The table below gives density and volume per atom for 19 crystals that contain lead. All values were obtained from PBEsol calculations carried out in the unnamed plane-wave code.

| crystal | density (g/cm³) | volume per atom (Å³) |
|---|---|---|
| ZrPb2 (P2_1/m) | 11.354 | 24.649 |
| InRu2Pb3 (Fmmm) | 11.348 | 22.891 |
| PbSe (CsCl type) | 9.374 | 25.348 |
| In2SnPb (I-42d) | 8.335 | 27.669 |
| Pb6Te3Se2S (Pmm2) | 8.241 | 30.493 |
| Pb6TeSe3S2 (P2) | 8.155 | 28.368 |
| Sn2Pb4Te3Se3 (Cm) | 7.730 | 30.181 |
| GePb (wurtzite) | 7.376 | 31.500 |
| SnPbSe2 (Pmm2) | 7.315 | 27.458 |
| MgSnPb2Te4 (P2/m) | 7.159 | 30.960 |
| CdPbAs2 (I-42d) | 6.617 | 29.451 |
| PbBiSbS3O3 (P1) | 6.460 | 19.481 |
| Cd2SnPbS4 (Cmmm) | 6.376 | 22.104 |
| LaNbPb2S2O4 (Pmm2) | 6.208 | 20.713 |
| HgPb3S4 (P-43m) | 6.099 | 32.346 |
| MoPbO5 (Amm2) | 6.033 | 15.065 |
| Ge11Pb (P3m1) | 5.767 | 24.141 |
| LaNbPb2S3O3 (Pmm2) | 5.216 | 25.161 |
| Cs2GePbBr6 (Fm-3m) | 4.677 | 36.394 |

The density ranges from 4.677 g/cm³ for Cs2GePbBr6 to 11.354 g/cm³ for ZrPb2. The data give no clear sign that the volume per atom depends on the density. For a crystal, the density equals the mean atomic mass over the volume per atom. Taking the mass in u and the volume in Å³, the density in g/cm³ is 1.6605 times this ratio.